Computed values of minimum direct gap, minimum optical phonon frequency and maximum zone-centre phonon frequency without LO shift for crystals of space group R-3

Below are 8 crystals of space group R-3 with their minimum direct gap, minimum optical phonon frequency and maximum zone-centre phonon frequency without LO shift. All values are calculated, with PBE in SIESTA.

| crystal | minimum direct gap (eV) | min. optical phonon at Γ (cm⁻¹) | max. phonon at Γ, no LO shift (cm⁻¹) |
|---|---|---|---|
| Ti2SnPbO6 | 2.2 | 18.53 | 637.00 |
| Li2TaSbO6 | 2.8 | -92.88 | 801.43 |
| Li2TaNbO6 | 2.9 | -109.51 | 873.00 |
| La2SnPbO6 | 3.0 | 76.88 | 556.50 |
| RbSbF6 | 4.2 | 75.21 | 568.82 |
| CsSbF6 | 4.4 | 55.29 | 565.03 |
| LiTaO3 | 4.5 | 115.67 | 767.78 |
| KTaO3 | 4.6 | 95.08 | 762.77 |

In this table the largest minimum direct gap belongs to KTaO3, with 4.6 eV, and the smallest minimum direct gap to Ti2SnPbO6, with 2.2 eV. The minimum optical phonon frequency tends to grow with the minimum direct gap, with some exceptions. I note Li2TaNbO6 and Ti2SnPbO6 as one departure from the rule. The minimum direct gap of Li2TaNbO6 (2.9 eV) is larger than that of Ti2SnPbO6 (2.2 eV), and still its minimum optical phonon frequency, -109.51 cm⁻¹, is lower than 18.53 cm⁻¹. Where the table gives a phonon frequency below zero, the frequency is in fact imaginary. I take this to mean that the structure is not stable in this form.